Computed volume per atom and density for crystals of space group R3m

We used VASP 6.6.1 with PBE+D3(BJ) to calculate the volume per atom and density of 13 crystals of space group R3m. The table shows the values. The mean atomic mass follows directly from the formula and was not calculated.

```
crystal    mean atomic mass (u)  volume per atom (Å³)  density (g/cm³)
BH12C3N                    4.29                   7.8              0.9
BaTiO3                    46.64                  13.1              5.9
SnTe                     123.16                  31.4              6.5
WSe2                     113.93                  20.1              9.4
PtS2                      86.40                  17.1              8.4
BiO                      112.49                  21.2              8.8
BeHF                       9.67                   7.9              2.0
WSO                       77.30                  14.2              9.1
MoN2                      41.32                  11.5              6.0
MoSe2                     84.63                  19.7              7.1
PH12C6SN3                  8.23                   8.9              1.5
BN                        12.41                   8.9              2.3
InSe                      96.90                  29.3              5.5
```

The mean atomic mass and the density tend to rise together. Compare SnTe and WSO. The mean atomic mass is 123.16 u for SnTe and 77.30 u for WSO. The density of SnTe, 6.5 g/cm³, is nevertheless lower than that of WSO, 9.1 g/cm³. The lower density of SnTe relative to WSO comes from the room its atoms take up. Its volume per atom is 31.4 Å³, compared with 14.2 Å³ for WSO. This outweighs the higher mean atomic mass of SnTe. The 3 crystals that contain hydrogen have a mean density of 1.5 g/cm³. The others have a mean of 6.9 g/cm³. The highest density in the table is that of WSe2, 9.4 g/cm³. The lowest is that of BH12C3N, 0.9 g/cm³.